The table lists the lattice parameter a and bulk modulus of 6 crystals of space group Cmm2 that contain oxygen. All values were calculated with MACE-MPA-0 in MACE 0.3.16.

| crystal | a (Å) | bulk modulus (GPa) |
|---|---|---|
| Hf2TaIrO8 | 6.81 | 218 |
| Hf2VRuO8 | 6.76 | 198 |
| HfWGe2O8 | 6.53 | 186 |
| Mg2BiSb3O12 | 6.73 | 148 |
| ZrTi2Pb3O9 | 5.53 | 68 |
| Cu2Ag2SO | 6.42 | 60 |

Hf2TaIrO8 has the highest bulk modulus in the table, 218 GPa. Cu2Ag2SO has the lowest bulk modulus, 60 GPa. There is a positive tendency. Where the bulk modulus is higher, the lattice parameter a is mostly larger too.

Compare HfWGe2O8 and Mg2BiSb3O12. The bulk modulus of HfWGe2O8 is higher: 186 GPa against 148 GPa. But its lattice parameter a is smaller: 6.53 Å against 6.73 Å. Of the crystals listed, 3 contain hafnium. Mean bulk modulus: 201 GPa. Mean for the remainder: 92 GPa.